The table below lists the formation energy, mean nearest-neighbour distance and density of 13 crystals that contain iron, calculated with PET-OMat-S in UPET.

| crystal | structure | formation energy (eV/atom) | mean nearest-neighbour distance (Å) | density (g/cm³) |
|---|---|---|---|---|
| Be12Fe | I4/mmm | -0.07 | 2.12 | 2.617 |
| Al8Fe4Co3Ni | Pm-3m | -0.49 | 2.46 | 5.992 |
| ZnAl2FeNi2 | Pm | -0.40 | 2.47 | 6.782 |
| AlInFe4B4 | Cmmm | -0.21 | 2.03 | 6.924 |
| AlFeCo2 | Cmmm | -0.34 | 2.46 | 7.183 |
| NbFeB | Fmmm | -0.09 | 2.30 | 7.678 |
| Fe4Pd | I4/mmm | 0.02 | 2.51 | 8.661 |
| FeCoNi | Pmc2_1 | 0.02 | 2.48 | 8.683 |
| MnFeNi5Pd | P4/mmm | -0.09 | 2.50 | 8.966 |
| MnFeNi5Pt | Imma | -0.16 | 2.50 | 10.485 |
| Fe3Co2Pt | Cmmm | -0.05 | 2.49 | 10.689 |
| TlFe2 | Cmmm | 0.56 | 2.63 | 11.121 |
| Fe2CoPt | Cmcm | -0.07 | 2.47 | 11.883 |

Values of the mean nearest-neighbour distance extend from 2.63 Å in the case of TlFe2 to 2.03 Å in the case of AlInFe4B4. Across the table, the mean nearest-neighbour distance is usually larger where the density is higher. The tendency does not hold for Fe2CoPt and Fe4Pd: Fe2CoPt has the higher density of the two, 11.883 g/cm³ against 8.661 g/cm³, but its mean nearest-neighbour distance, 2.47 Å, is smaller than that of Fe4Pd, 2.51 Å.